### The distance to the site's neighbours, change in volume per atom and maximum atomic spin moment of point defects in crystals that contain oxygen

We look at the distance to the site's neighbours, change in volume per atom and maximum atomic spin moment of 7 point defects in crystals that contain oxygen. The numbers are calculated, not measured. The method is PBEsol, and the program is VASP 6.6.1.

```
crystal    crystal structure                      defect  mean distance to neighbours (Å)  change in volume (%)  max. spin moment of an atom (μB)
SrLiFeO3                P2/m                     16.7% F                            1.992                 -0.15                              2.25
LiBO2                 P2_1/c  Cl-doped, cell of 32 atoms                            1.898                  7.08                              0.24
CrNiO4                  Cmcm                      25% Nb                            1.841                  1.65                              1.28
LiNbO3                  C2/m  Co-doped, cell of 30 atoms                            2.124                 -3.56                              2.03
LaAl2BiO6                R32  Ti-doped, cell of 40 atoms                            2.081                 -1.18                              0.89
Si2N2O                Cmc2_1                     16.7% P                            2.190                  1.99                              0.34
WMoO6                   P4cc   N-doped, cell of 32 atoms                            1.809                  0.58                              0.41
```

The maximum atomic spin moment and the change in volume per atom tend to move in opposite directions. A larger maximum atomic spin moment mostly comes with a smaller change in volume per atom. SrLiFeO3 with 16.7% F and Co-doped LiNbO3 do not fit the tendency. SrLiFeO3 with 16.7% F has a larger maximum atomic spin moment (2.25 μB, against 2.03 μB for Co-doped LiNbO3). Its change in volume per atom is larger all the same (-0.15 %, against -3.56 %). Cl-doped LiBO2 has the largest change in volume per atom here, 7.08 %. Co-doped LiNbO3 has the smallest, -3.56 %.